# Data for point defects in crystals that contain magnesium: maximum shift of a host atom and maximum gap near the Fermi level

Calculations with r2SCAN in VASP 6.6.1 were performed for 11 point defects in crystals that contain magnesium, and the resulting maximum shift of a host atom and maximum gap near the Fermi level are collected in the table below.

| crystal | crystal structure | defect | max. shift of a host atom (Å) | max. gap near the Fermi level (eV) |
|---|---|---|---|---|
| MgHgTeSe | R3m | Mg vacancy, cell of 27 atoms | 0.35 | 0.94 |
| MgPbTeSe | R3m | Se vacancy, cell of 27 atoms | 0.40 | 0.97 |
| MgMnO2 | C2/m | Mn vacancy, cell of 31 atoms | 0.27 | 1.26 |
| SrMg2N2 | P4mm | Li interstitial, cell of 31 atoms | 0.41 | 1.42 |
| KMgScN2 | P-4m2 | Mg vacancy, cell of 39 atoms | 0.29 | 1.50 |
| Mg2TiSiO6 | R3 | Ti vacancy, cell of 39 atoms | 0.32 | 2.25 |
| Mg2Zn3O5 | Cm | Mg-on-Zn antisite (site 1 of 3), cell of 30 atoms | 0.02 | 2.28 |
| MgSe | rock salt | Cu interstitial, cell of 55 atoms | 0.25 | 2.34 |
| Mg2ZnO3 | P2_1/m | O vacancy (next to 3 Mg and 3 Zn), cell of 23 atoms | 0.32 | 2.74 |
| MgScGaO4 | R3m | Sc-on-Mg antisite, cell of 28 atoms | 0.07 | 3.73 |
| MgO | wurtzite | Mg vacancy, cell of 35 atoms | 0.25 | 3.74 |

As a rule, the crystals with the larger maximum shift of a host atom are those with the smaller maximum gap near the Fermi level. This does not hold for the Ti vacancy in Mg2TiSiO6 and the Mn vacancy in MgMnO2. The maximum shift of a host atom of the Ti vacancy in Mg2TiSiO6 is larger (0.32 Å against 0.27 Å), but its maximum gap near the Fermi level is larger (2.25 eV against 1.26 eV). A further exception is given by the Mg vacancy in MgO and the Mg-on-Zn antisite in Mg2Zn3O5. The larger maximum shift of a host atom is found for the Mg vacancy in MgO (0.25 Å against 0.02 Å), yet its maximum gap near the Fermi level (3.74 eV) is larger than that of the Mg-on-Zn antisite in Mg2Zn3O5 (2.28 eV). The 6 crystals that contain oxygen have a mean maximum shift of a host atom of 0.21 Å, the others one of 0.34 Å. Of the crystals listed, the Li interstitial in SrMg2N2 has the largest maximum shift of a host atom, at 0.41 Å, and the Mg-on-Zn antisite in Mg2Zn3O5 the smallest, at 0.02 Å.